Single layers: mean nearest-neighbour distance and ionisation energy

Below are the mean nearest-neighbour distance and ionisation energy of 12 single layers. The calculations used r2SCAN+rVV10 as implemented in the unnamed code.

| crystal | mean nearest-neighbour distance (Å) | ionisation energy (eV) |
|---|---|---|
| CrCl3 | 2.35 | 7.411 |
| GeSnBi4Te8 | 3.04 | 5.081 |
| AlBr3 | 2.50 | 7.393 |
| CrClO | 2.09 | 6.440 |
| MoSe2 | 2.53 | 5.583 |
| MoS2 | 2.40 | 6.163 |
| MoTe2 | 2.72 | 5.075 |
| HfSe2 | 2.67 | 5.904 |
| BiSb5Te6Se3 | 2.98 | 5.177 |
| NbI2O | 2.34 | 5.541 |
| HfTi2Se6 | 2.57 | 5.475 |
| Nb2S5 | 2.26 | 6.858 |

Crystals with a higher ionisation energy mostly have a smaller mean nearest-neighbour distance. The tendency does not hold for CrCl3 and CrClO. Although CrCl3 has a higher ionisation energy (7.411 eV against 6.440 eV), its mean nearest-neighbour distance of 2.35 Å is larger than the 2.09 Å of CrClO. GeSnBi4Te8 has the largest mean nearest-neighbour distance in the table, 3.04 Å, and CrClO has the smallest mean nearest-neighbour distance, 2.09 Å.